# Crystals that contain aluminium: computed mean nearest-neighbour distance, transverse speed of sound, estimated Vickers hardness and bulk modulus

The following table holds the mean nearest-neighbour distance, transverse speed of sound, estimated Vickers hardness and bulk modulus of 11 crystals that contain aluminium. All values come from calculations with PET-MAD-S 1.6 in UPET 0.3.1.

| crystal | structure | mean nearest-neighbour distance (Å) | transverse speed of sound (km/s) | estimated Vickers hardness (GPa) | bulk modulus (GPa) |
|---|---|---|---|---|---|
| AlGa2In3N6 | Cm | 1.9854 | 3.565 | 11.98 | 165 |
| Al5GaP2N4 | P3m1 | 1.9745 | 4.705 | 11.27 | 147 |
| Al7AsP6 | Cm | 2.3758 | 4.269 | 7.04 | 78 |
| AlGa2As2P | P1 | 2.4083 | 3.119 | 6.42 | 70 |
| Al2AsP | P2_1/m | 2.3785 | 3.619 | 5.84 | 73 |
| Al2In4AsP5 | Pmm2 | 2.4797 | 2.849 | 5.19 | 68 |
| Al7Sb5As2 | R3m | 2.5831 | 2.729 | 4.58 | 55 |
| Al3GaSb3As | R3m | 2.5690 | 2.597 | 4.51 | 54 |
| AlIn2SbP2 | I-4m2 | 2.5331 | 2.498 | 4.33 | 61 |
| Al2Ga3InSb6 | Cm | 2.6725 | 2.325 | 4.16 | 48 |
| AlIn2Sb3 | I-4m2 | 2.7555 | 2.081 | 3.41 | 45 |

The bulk modulus is highest for AlGa2In3N6, at 165 GPa, and lowest for AlIn2Sb3, at 45 GPa. Sorting by mean nearest-neighbour distance, we find that the bulk modulus mostly falls as the mean nearest-neighbour distance rises.

A case that does not fit is the comparison of AlGa2In3N6 (mean nearest-neighbour distance 1.9854 Å, bulk modulus 165 GPa) with Al5GaP2N4 (mean nearest-neighbour distance 1.9745 Å, bulk modulus 147 GPa), where the larger mean nearest-neighbour distance is accompanied by a higher bulk modulus. For the 5 crystals that contain antimony, the mean bulk modulus is 53 GPa, compared with 100 GPa for the rest.